Calculated values of density and mean nearest-neighbour distance are reported here for 13 crystals that contain barium. They were obtained with LAMMPS at the rigid-ion Morse level. The mean atomic mass listed in the table is not a calculated quantity but follows directly from the chemical formula.

```
crystal              density (g/cm³)  mean atomic mass (u)  mean nearest-neighbour distance (Å)
BaO (P6_3/mmc)                   4.9                 76.66                               2.6927
BaZrO3 (Imma)                    6.2                 55.31                               2.2719
BaSr2Sn3O9 (P4/mmm)              6.6                 54.18                               2.2078
BaSrZrSnO6 (I4/mmm)              6.2                 53.09                               2.2287
Ba2ZrTiO6 (P4mm)                 6.1                 50.97                               2.1808
Ba4ZrTi3O12 (Im-3m)              6.1                 48.81                               2.1607
BaCaTiSnO6 (I-4)                 5.7                 44.00                               2.1160
Ba2SrTi3O9 (P4/mmm)              5.7                 43.32                               2.1428
Ba2SrTi3O9 (P4mm)                5.7                 43.32                               2.1428
BaSc2ZrO6 (P4/mmm)               5.2                 41.45                               2.1710
BaCa3Zr4O12 (P-42m)              4.9                 40.72                               2.1821
BaZrSi3O9 (P-6c2)                3.7                 32.63                               1.7153
BaCa3Ti4O12 (Im-3m)              4.5                 32.05                               2.1020
```

BaSr2Sn3O9 shows the highest density of all entries, 6.6 g/cm³. At the other end of the range lies BaZrSi3O9, with 3.7 g/cm³. As a rule, though not in every case, the density is higher for crystals whose mean atomic mass is higher. A comparison of BaO and Ba4ZrTi3O12 runs against this tendency. BaO has the higher mean atomic mass of the two (76.66 u against 48.81 u), while its density (4.9 g/cm³) is lower than that of Ba4ZrTi3O12 (6.1 g/cm³). The lower density of BaO relative to Ba4ZrTi3O12, despite its heavier atoms, follows from its larger volume per atom, 25.87 Å³ compared with 13.28 Å³. Since density is mean atomic mass over volume per atom, the extra volume more than offsets the additional mass. A mean density of 6.2 g/cm³ is found for the 3 crystals that contain tin, and a mean of 5.3 g/cm³ for all others.